For 12 crystals that contain sulfur, the table gives the effective hole mass, effective electron mass and band gap as calculated with revPBE in FLEUR. The structures had been relaxed with PBEsol before these calculations. Mean atomic masses are obtained from the formulas alone and are not results of the calculations.

| crystal | structure | mean atomic mass (u) | hole mass (mₑ) | electron mass (mₑ) | band gap (eV) |
|---|---|---|---|---|---|
| Zn2TeS | P3m1 | 72.6 | 0.267 | 0.15 | 0.432 |
| Au4SO | P-43m | 139.3 | 0.291 | 0.50 | 1.167 |
| Ca4Te3S | Pm-3m | 71.9 | 0.341 | 0.35 | 1.659 |
| Ca2TeS | P4/mmm | 60.0 | 0.352 | 0.33 | 1.757 |
| Cu4SO | P-43m | 50.4 | 0.363 | 0.18 | 1.171 |
| MgHgS2 | P-4m2 | 72.3 | 0.393 | 0.17 | 1.288 |
| BeCdSeS | P3m1 | 58.1 | 0.404 | 0.18 | 1.206 |
| Ca4TeS3 | Pm-3m | 48.0 | 0.412 | 0.39 | 2.069 |
| Ag4SO | P-43m | 79.9 | 0.462 | 0.40 | 0.895 |
| CaS | rock salt | 36.1 | 0.501 | 0.42 | 2.386 |
| Li4SeS | R-3m | 23.1 | 0.649 | 0.39 | 3.094 |
| TaCu3S4 | P-43m | 62.5 | 0.805 | 1.29 | 1.956 |

- Of all entries, Li4SeS has the largest band gap and Zn2TeS the smallest band gap, with 3.094 eV and 0.432 eV.
- Crystals with a larger band gap tend to have a lower mean atomic mass.
- Compared with Cu4SO, Ca4Te3S has the larger band gap (1.659 eV against 1.171 eV), yet its mean atomic mass is higher, at 71.9 u against 50.4 u.
- In the series Cu4SO 1.171 eV, Ag4SO 0.895 eV, Au4SO 1.167 eV, one element moves down its group, but the band gap does not change in one direction throughout.
- For the 3 crystals that contain oxygen, the mean band gap is 1.078 eV, compared with 1.761 eV for the rest.
- Au4SO and Cu4SO have nearly the same band gap (1.167 eV and 1.171 eV) but clearly different values of mean atomic mass (139.3 u and 50.4 u).